Films that contain magnesium: minimum direct gap, ionisation energy and electron affinity

For this table I ran GPAW with PBE+D3 on 6 films that contain magnesium and took their minimum direct gap, ionisation energy and electron affinity from the output. The crystal structures I started from were relaxed with PBEsol.

| crystal | crystal structure | film | minimum direct gap (eV) | ionisation energy (eV) | electron affinity (eV) |
|---|---|---|---|---|---|
| Mg3H2Cl4(100) | I4/mmm | 3.6 Å | 4.18 | 7.3 | 3.2 |
| MgCdSe2(110) | I-42d | 4.2 Å | 2.45 | 6.0 | 3.6 |
| MgO(110) | rock salt | 17.9 Å | 2.20 | 4.6 | 2.4 |
| MgTe(10-10) | P6_3mc | 7.9 Å | 2.08 | 5.8 | 3.8 |
| Mg2ZnCdO4(11-20) | P3m1 | 6.6 Å | 1.77 | 5.8 | 4.0 |
| Mg2AsCl(11-20) | R3m | 6.5 Å | 0.64 | 4.6 | 4.0 |

The spread in minimum direct gap is set by Mg3H2Cl4(100), at 4.18 eV, and Mg2AsCl(11-20), at 0.64 eV. As far as I can see, electron affinity tends to drop as minimum direct gap rises in this set. One case that goes against this is Mg3H2Cl4(100) and MgO(110): Mg3H2Cl4(100) has the larger minimum direct gap of the two (4.18 eV against 2.20 eV), yet its electron affinity of 3.2 eV is larger than the 2.4 eV of MgO(110).